For 8 crystals of two elements we calculated the minimum optical phonon frequency and density with PBE, using GPAW, and the results are collected in the table below.

```
crystal   structure  min. optical phonon at Γ (cm⁻¹)  density (g/cm³)
Li3Ag         Fm-3m                           162.78             3.15
SiO2       I4_1/amd                           328.02             3.72
FeS2           Pnnm                           201.75             4.86
CrSi2        P6_222                           201.85             5.01
InSe         I4/mcm                           -33.44             5.57
MgPb3    Cu3Au type                            35.97             9.14
TaSi           Cmmm                           -98.76            10.94
BeAu2        I4/mmm                            48.76            15.07
```

At one end of the range sits SiO2, whose minimum optical phonon frequency is 328.02 cm⁻¹, and at the other end sits TaSi, with -98.76 cm⁻¹. There is a general tendency for the minimum optical phonon frequency to be lower where the density is higher. CrSi2 and Li3Ag go against this tendency: with a density of 5.01 g/cm³, CrSi2 exceeds Li3Ag (3.15 g/cm³) in this respect, yet its minimum optical phonon frequency, 201.85 cm⁻¹, is higher than that of Li3Ag, 162.78 cm⁻¹.

The table lists phonon frequencies, where a negative value marks an imaginary mode. Such a mode shows that the structure as given is not stable.